Here are 11 crystals that contain yttrium. The Debye temperature and bulk modulus in each row come from SevenNet-l3i5+D3(BJ) calculations run in SevenNet 0.13.0.

| crystal | elastic Debye temperature (K) | bulk modulus (GPa) |
|---|---|---|
| YSc4N5 (R-3m) | 776.4 | 192 |
| YAl3O6 (R3) | 727.9 | 189 |
| YAlO3 (Imma) | 629.2 | 194 |
| YSc2In2N5 (C2/m) | 556.9 | 181 |
| Y4Hf3TiO14 (R-3m) | 523.2 | 182 |
| NaYSn2O6 (P4/mmm) | 522.5 | 160 |
| YSc2In3N6 (C2/m) | 521.2 | 180 |
| Y2AlGa3In2O12 (R3) | 497.9 | 172 |
| YAl2Ga2InN6 (C2) | 475.3 | 161 |
| YScTa2O8 (P2) | 395.4 | 132 |
| YPdSb (half-Heusler) | 251.1 | 92 |

The bulk modulus ranges from 92 GPa for YPdSb up to 194 GPa for YAlO3. Crystals with a higher Debye temperature mostly have a higher bulk modulus too. Y2AlGa3In2O12 and NaYSn2O6 are one counterexample. The Debye temperature of NaYSn2O6 (522.5 K) is higher than that of Y2AlGa3In2O12 (497.9 K), but the bulk modulus of NaYSn2O6 (160 GPa) is lower than that of Y2AlGa3In2O12 (172 GPa).